Table of product of resistivity and mean free path, density and electron mean free path at 300 K for crystals of three elements

The table below lists 12 crystals of three elements with their product of resistivity and mean free path, density and electron mean free path at 300 K, all calculated with PBEsol in the unnamed plane-wave code.

| crystal | structure | resistivity × mean free path (×10⁻¹⁶ Ω m²) | density (g/cm³) | electron mean free path at 300 K (nm) |
|---|---|---|---|---|
| Pt2RhIr | P3m1 | 5.1 | 19.7 | 5 |
| VW2N3 | P-6m2 | 7.4 | 13.4 | 4 |
| TaCo2Rh | P4/mmm | 9.8 | 13.3 | 10 |
| AgIrW2 | Pmm2 | 10.0 | 18.3 | 4 |
| TaMoN2 | Imm2 | 10.9 | 12.3 | 6 |
| SrCu2Ge2 | I4/mmm | 12.6 | 6.7 | 12 |
| Ti3Rh2Mo | P4/mmm | 12.8 | 8.4 | 5 |
| ZrTaSi2 | R-3m | 12.9 | 7.7 | 3 |
| Ti3AlB | Pm-3m | 14.7 | 4.0 | 3 |
| NiIrSi2 | Pmm2 | 14.7 | 10.3 | 8 |
| TiMoGe4 | P4/mmm | 15.0 | 7.9 | 9 |
| TaWGe4 | P4/mmm | 19.2 | 11.8 | 11 |

There is a tendency for the product of resistivity and mean free path to be smaller where the density is higher. Compare TaWGe4 with SrCu2Ge2: at 11.8 g/cm³ against 6.7 g/cm³, the density of TaWGe4 is higher, while its product of resistivity and mean free path of 19.2 ×10⁻¹⁶ Ω m² is larger than the 12.6 ×10⁻¹⁶ Ω m² of SrCu2Ge2. Of all entries, Pt2RhIr has the highest density (19.7 g/cm³), while the density of Ti3AlB is lowest (4.0 g/cm³). Split the table into the 3 crystals that contain iridium and the others: the mean density is 16.1 g/cm³ for the first group and 9.5 g/cm³ for the second.